## Ionisation energy, electron affinity and band gap across films that contain magnesium

The ionisation energy, electron affinity and band gap of 12 films that contain magnesium were calculated with PBEsol in Quantum ESPRESSO and are gathered in the table that follows. Structural relaxation was done separately, with PBE, prior to the calculations reported here.

```
crystal          crystal structure    film  ionisation energy (eV)  electron affinity (eV)  band gap (eV)
Mg2ZnCdO4(110)                P4mm  11.1 Å                     4.8                     3.9          0.868
MgHgTeSe(11-20)                R3m  13.5 Å                     5.3                     4.4          0.945
MgSiAs2(010)                Pna2_1  12.6 Å                     5.3                     4.0          1.318
Mg2PCl(11-20)                 P3m1   7.9 Å                     5.0                     3.6          1.472
MgGeO3(100)                   C2/m  11.6 Å                     6.9                     5.2          1.713
MgZnO2(11-20)                  R3m   8.2 Å                     5.6                     3.8          1.792
MgSiN2(110)                  I-42d   9.8 Å                     5.4                     2.8          2.572
Mg5Se2S3(11-20)                R3m   8.2 Å                     6.3                     3.4          2.939
MgSiO3(10-11)                  R-3   7.9 Å                     5.6                     2.4          3.160
MgO(0001)                 P6_3/mmc  12.7 Å                     5.6                     2.3          3.264
MgHf2O5(001)                  Cmcm  15.7 Å                     5.5                     1.9          3.591
MgF2(001)                   rutile  10.8 Å                     7.9                     1.8          6.045
```

At 6.045 eV, the band gap of MgF2(001) is the largest listed, whereas that of Mg2ZnCdO4(110), at 0.868 eV, is the smallest. Crystals with a larger band gap tend to have a smaller electron affinity, though the trend is not strict. Not every pair follows it, however. For MgGeO3(100) the band gap is 1.713 eV and for Mg2ZnCdO4(110) it is 0.868 eV, so MgGeO3(100) has the larger band gap, but its electron affinity of 5.2 eV is larger than the 3.9 eV found for Mg2ZnCdO4(110).